### Calculated defect formation energy, gap between filled and empty levels, maximum shift of a host atom and outward shift of the neighbours for point defects in crystals that contain tantalum

For 8 point defects in crystals that contain tantalum we calculated the defect formation energy, gap between filled and empty levels, maximum shift of a host atom and outward shift of the neighbours with PBE, using VASP, and the results are collected in the following table.

| crystal | crystal structure | defect | defect formation energy (eV) | gap between filled and empty levels (eV) | max. shift of a host atom (Å) | mean outward shift of neighbours (Å) |
|---|---|---|---|---|---|---|
| TaNbP2 | Imm2 | Nb-on-P antisite (next to 2 Nb and 4 Ta), cell of 36 atoms | 5.0 | 0.00 | 0.24 | 0.124 |
| YTaO4 | P2/c | Ta-on-Y antisite, cell of 24 atoms | 5.8 | 0.00 | 0.34 | −0.046 |
| Li2TaNbO6 | Amm2 | Li vacancy, cell of 29 atoms | 4.9 | 0.00 | 0.27 | 0.164 |
| Ba2TaBiO6 | I4/m | Ba vacancy, cell of 29 atoms | 6.4 | 0.49 | 0.57 | 0.136 |
| Ta2O5 | Cmmm | O vacancy (site 2 of 3), cell of 27 atoms | 1.8 | 0.63 | 0.12 | −0.018 |
| NaLiTa2O4 | P-3m1 | Na-on-Li antisite, −0.8% biaxial strain in the (0001) plane, cell of 32 atoms | 1.1 | 1.73 | 0.07 | 0.072 |
| TaNbO5 | C2/m | Nb-on-Ta antisite, cell of 28 atoms | 0.6 | 1.75 | 0.03 | 0.001 |
| NaLiTa2O6 | R3 | Na-on-Li antisite, cell of 40 atoms | 0.3 | 3.23 | 0.12 | 0.071 |

If we split the table, the 3 crystals that contain lithium come to a mean gap between filled and empty levels of 1.65 eV, compared with 0.57 eV for the others. Crystals with a higher defect formation energy mostly have a smaller gap between filled and empty levels. Not every pair fits. The Ba vacancy in Ba2TaBiO6 has a defect formation energy of 6.4 eV and the Nb-on-P antisite in TaNbP2 one of 5.0 eV, so the defect formation energy of the Ba vacancy in Ba2TaBiO6 is higher, but the gap between filled and empty levels of the Ba vacancy in Ba2TaBiO6 is larger: 0.49 eV, compared with 0.00 eV for the Nb-on-P antisite in TaNbP2.

The defect energies are for neutral defects, with atoms exchanged with the pure elements.